**Calculated mean nearest-neighbour distance, density and formation energy of crystals that contain germanium**

Here we compare 15 crystals that contain germanium. For each, the table gives the mean nearest-neighbour distance, density and formation energy. These were calculated with PET-MAD-S 1.6, using UPET 0.3.1.

\begin{tabular}{lrrrr}
\hline
crystal & structure & mean nearest-neighbour distance (Å) & density (g/cm³) & formation energy (eV/atom) \\
\hline
Si3Ge4Sn & I2\_12\_12\_1 & 2.44 & 4.4 & 0.0428 \\
Si5Ge & Amm2 & 2.36 & 2.9 & 0.0165 \\
GeSiC2 & P-4m2 & 1.92 & 4.7 & 0.0048 \\
Sc2GeSnTe5 & Cm & 2.87 & 5.5 & -0.8249 \\
NaLiGe2 & Imm2 & 2.56 & 2.7 & 0.0370 \\
WSiGe & Pmmn & 2.62 & 11.1 & -0.0718 \\
TiSiGe & Fdd2 & 2.57 & 5.5 & -0.4424 \\
Ge5Sn & I-4m2 & 2.51 & 5.3 & 0.0332 \\
Si5Ge4SnC2 & Pm & 2.16 & 4.4 & 0.2973 \\
Ge3Sn & C2/m & 2.52 & 5.3 & 0.0740 \\
HfSiGe2 & P3m1 & 2.46 & 5.9 & 0.2700 \\
Y2MgGeSb & Pmc2\_1 & 2.92 & 5.4 & -0.8777 \\
ZrSiGe2 & R3m & 2.47 & 4.4 & 0.2548 \\
Y4Mg2Ge3Sb & Amm2 & 2.81 & 5.3 & -0.8811 \\
GeSn2Te3 & P-3m1 & 3.10 & 6.3 & -0.1834 \\
\hline
\end{tabular}

Crystals with a higher formation energy mostly have a smaller mean nearest-neighbour distance. This is a tendency, not a strict rule. One exception is Ge3Sn against GeSiC2. Ge3Sn has the higher formation energy (0.0740 eV/atom against 0.0048 eV/atom). Yet its mean nearest-neighbour distance is larger: 2.52 Å against 1.92 Å. Consider the 8 crystals that contain silicon. Their formation energy averages 0.0465 eV/atom. For all other crystals, the average is -0.3747 eV/atom.